The table covers 11 crystals of space group I4mm. Its columns give the volume per atom and Debye temperature, computed with PBE in VASP 6.6.1. The mean atomic mass is not a calculated result. It follows directly from the formula.

| crystal | mean atomic mass (u) | volume per atom (Å³) | elastic Debye temperature (K) |
|---|---|---|---|
| La4BiSb | 148 | 33.657 | 199.71 |
| AlWBi | 140 | 18.937 | 322.96 |
| HfTaNbC3 | 81 | 11.631 | 609.85 |
| FeCoNi | 58 | 11.191 | 398.90 |
| LaAl3Ni | 56 | 19.433 | 386.87 |
| Sr4H4Br3Cl | 52 | 21.774 | 253.05 |
| BaSr3Cl4F4 | 51 | 21.375 | 272.20 |
| Al3NiRu | 48 | 13.386 | 526.35 |
| YSc2In2N5 | 48 | 12.866 | 584.60 |
| SrZnSi3 | 47 | 19.639 | 349.15 |
| Sr4H4BrCl3 | 45 | 20.572 | 287.88 |

- Compare the Debye temperature with the volume per atom. In most cases the crystal whose Debye temperature is higher has the smaller volume per atom.
- Compare YSc2In2N5 and FeCoNi. YSc2In2N5 has the higher Debye temperature, 584.60 K against 398.90 K. But its volume per atom, 12.866 Å³, is larger than the 11.191 Å³ of FeCoNi.
- The highest Debye temperature belongs to HfTaNbC3, with 609.85 K. The lowest Debye temperature belongs to La4BiSb, with 199.71 K.
- Take the averages. The 3 crystals that contain chlorine come to 271.04 K in Debye temperature, and the rest to 422.30 K.